Calculated values (PET-MAD-S 1.6+D3(BJ), UPET) of the mean nearest-neighbour distances are tabulated for 10 crystals that contain bromine. Mean atomic masses are taken from the formulas, not from the calculations.

```
crystal,structure,mean atomic mass (u),mean nearest-neighbour distance (Å)
SbSBr,Pnma,78,2.63
SbBr3,P6_3,90,2.54
Ag3BrCl2,Immm,79,2.75
Cs2PdBr6,Fm-3m,95,2.77
BeIBr,Ima2,72,2.27
CuBr,P6_3/mmc,72,2.37
CuBr,wurtzite,72,2.43
CdBr2,P6_3mc,91,2.78
TiBr2F2,Cmmm,49,2.12
AgAuBr2,P3m1,116,2.75
```

The largest mean nearest-neighbour distance in the table is found for CdBr2 (2.78 Å), the smallest for TiBr2F2 (2.12 Å). Where the mean atomic mass is higher, the mean nearest-neighbour distance is mostly larger too. Against the tendency, the mean nearest-neighbour distance of AgAuBr2 is smaller than that of CdBr2 (2.75 Å against 2.78 Å), although AgAuBr2 has the higher mean atomic mass (116 u against 91 u).